# Calculated surface energy and minimum direct gap of films that contain cadmium

The following table holds calculated surface energy and minimum direct gap for 17 films that contain cadmium. The calculations used PBEsol and were run in VASP.

\begin{tabular}{lrrrr}
\hline
crystal & crystal structure & film & surface energy (J/m²) & minimum direct gap (eV) \\
\hline
CdHg2Se3(11-20) & P3m1 & 8.7 Å & 0.231 & 0.760 \\
CdCu2GeSe4(100) & I-42m & 11.5 Å & 0.678 & 0.768 \\
CdO(11-20) & wurtzite & 5.4 Å & 0.869 & 0.906 \\
HgCdTe2(11-20) & R3m & 9.2 Å & 0.219 & 0.943 \\
CdPbTe2(11-20) & R-3m & 8.8 Å & 0.293 & 1.024 \\
HgCdSe2(11-20) & P3m1 & 8.7 Å & 0.226 & 1.095 \\
AlCdAsSe(11-20) & R3m & 6.2 Å & 0.558 & 1.119 \\
MgZnCdO3(100) & Imm2 & 5.0 Å & 1.112 & 1.153 \\
Cd4HgTe5(11-20) & R3m & 9.2 Å & 0.243 & 1.199 \\
Zn2CdSe3(10-10) & P6\_3mc & 10.6 Å & 0.300 & 1.317 \\
ZnCdSeS(010) & Pmc2\_1 & 14.1 Å & 0.388 & 1.377 \\
ZnCd2SeS2(010) & Imm2 & 12.1 Å & 0.433 & 1.428 \\
BeCd4Te3Se2(010) & Cm & 8.6 Å & 0.285 & 1.594 \\
Zn3Cd2SeS4(11-20) & R3m & 7.9 Å & 0.398 & 1.897 \\
MgCdSe2(100) & Pmn2\_1 & 8.5 Å & 0.412 & 2.002 \\
MgCd3Te2S2(11-20) & R3m & 4.3 Å & 0.259 & 2.244 \\
HfCdAs2O8(100) & I-4m2 & 6.9 Å & 0.495 & 2.926 \\
\hline
\end{tabular}

The largest minimum direct gap in the table belongs to HfCdAs2O8(100), the smallest minimum direct gap to CdHg2Se3(11-20). Between surface energy and minimum direct gap, the values in the table reveal no clear connection. A mean minimum direct gap of 0.999 eV is found for the 4 crystals that contain mercury, compared with 1.520 eV for the rest.